### Films with (11-20) faces and their calculated ionisation energy, electron affinity and band gap

The table below lists the ionisation energy, electron affinity and band gap of 11 films with (11-20) faces, all calculated with r2SCAN in VASP.

| crystal | crystal structure | film | ionisation energy (eV) | electron affinity (eV) | band gap (eV) |
|---|---|---|---|---|---|
| In5As4P(11-20) | R3m | 4.3 Å | 5.38 | 3.5 | 1.9 |
| AlGa2InSb4(11-20) | R3m | 8.8 Å | 4.86 | 3.9 | 1.0 |
| ScGa3C3(11-20) | P-6m2 | 8.6 Å | 4.01 | 3.5 | 0.5 |
| AlGa2In2Sb5(11-20) | R3m | 6.8 Å | 4.89 | 4.5 | 0.3 |
| AlGa2In2P5(11-20) | R3m | 7.9 Å | 5.62 | 4.0 | 1.6 |
| AlInAs2(11-20) | R3m | 8.4 Å | 5.44 | 3.9 | 1.6 |
| In5Sb2AsP2(11-20) | R3m | 4.4 Å | 5.30 | 3.6 | 1.7 |
| In2AsP(11-20) | R3m | 4.2 Å | 5.47 | 3.5 | 2.0 |
| NaBiF4(11-20) | R-3m | 4.0 Å | 7.04 | 2.0 | 5.0 |
| MgZn4SeS4(11-20) | R3m | 5.8 Å | 6.15 | 3.2 | 3.0 |
| CdSn2As2(11-20) | R-3m | 6.1 Å | 4.32 | 4.1 | 0.2 |

The band gap tends to follow the ionisation energy, being larger for most crystals whose ionisation energy is higher. A counterexample is AlGa2In2P5(11-20), whose ionisation energy (5.62 eV) is higher than that of In5As4P(11-20) (5.38 eV) but whose band gap (1.6 eV) is smaller than the value for In5As4P(11-20) (1.9 eV). Of all the crystals listed, NaBiF4(11-20) has the highest ionisation energy (7.04 eV) and ScGa3C3(11-20) the lowest (4.01 eV).